Table of band gaps: crystals that contain oxygen

Below are 9 crystals that contain oxygen. Their band gaps come from PBE0@PBE calculations run in GPAW. The crystal structures were relaxed beforehand with PBEsol, a different method from the one used for these values. Mean atomic masses are given for comparison. They follow from the formula and are not an output of the calculations.

```
crystal	structure	band gap (eV)	mean atomic mass (u)
ZrHfTeO3	Pmm2	1.951	74.2
SrNb2Pb3O9	P-3m1	4.805	69.3
Ba2SnO4	Pnma	5.270	65.3
SrCaHf2O6	P4/mmm	6.287	58.1
HfZn2SnO6	R3	5.334	52.4
Mg2ZnCdO4	P-4m2	3.722	36.3
AlGa3O6	R3	5.875	33.2
Mg2ZnO3	C2/m	5.347	27.0
MgZnAl3GaO8	R3m	6.554	26.3
```

The band gap ranges from 1.951 eV for ZrHfTeO3 up to 6.554 eV for MgZnAl3GaO8. On the whole, the band gap falls as the mean atomic mass rises: where the mean atomic mass is higher, the band gap tends to be smaller. Ba2SnO4 and Mg2ZnCdO4 go the other way. Although the mean atomic mass of Ba2SnO4 is higher (65.3 u versus 36.3 u), its band gap of 5.270 eV is larger than the 3.722 eV found for Mg2ZnCdO4. A further case is SrCaHf2O6 compared with Mg2ZnO3. Although SrCaHf2O6 has the higher mean atomic mass of the two, at 58.1 u against 27.0 u, it shows the larger band gap, 6.287 eV against 5.347 eV.